# Properties of antimony-doped crystals: change in volume per atom and distance to the site's neighbours

Calculated values of change in volume per atom and distance to the site's neighbours are given below for 8 antimony-doped crystals. All calculations were performed with PBE in VASP.

```
crystal    crystal structure                      defect  change in volume (%)  mean distance to neighbours (Å)
SiGe3O8                 Cmmm  Sb-doped, cell of 24 atoms                 5.955                             2.05
SiC                   P6_3mc  Sb-doped, cell of 48 atoms                 1.932                             2.07
TaNb2N3                P-6m2  Sb-doped, cell of 24 atoms                 2.056                             2.39
Si4GeSn3               P-43m  Sb-doped, cell of 32 atoms                 2.052                             2.68
MoSiAs                P4/nmm  Sb-doped, cell of 24 atoms                 3.299                             2.68
ZnHgSe2                  R3m  Sb-doped, cell of 28 atoms                 1.942                             2.79
Cd5HgTe5S               P3m1  Sb-doped, cell of 36 atoms                −0.235                             2.80
CsBi2            cubic Laves  Sb-doped, cell of 24 atoms                −0.594                             3.44
```

Where the change in volume per atom is larger, the distance to the site's neighbours is usually smaller. Not all crystals follow this pattern. For Sb-doped MoSiAs, the change in volume per atom is 3.299 % and thus larger than the 1.932 % of Sb-doped SiC, while the distance to the site's neighbours of Sb-doped MoSiAs (2.68 Å) is larger than that of Sb-doped SiC (2.07 Å). The distance to the site's neighbours is largest for Sb-doped CsBi2 and smallest for Sb-doped SiGe3O8, with values of 3.44 Å and 2.05 Å respectively. Among the listed crystals, 4 contain silicon. Their mean distance to the site's neighbours is 2.37 Å, compared with 2.85 Å for the rest.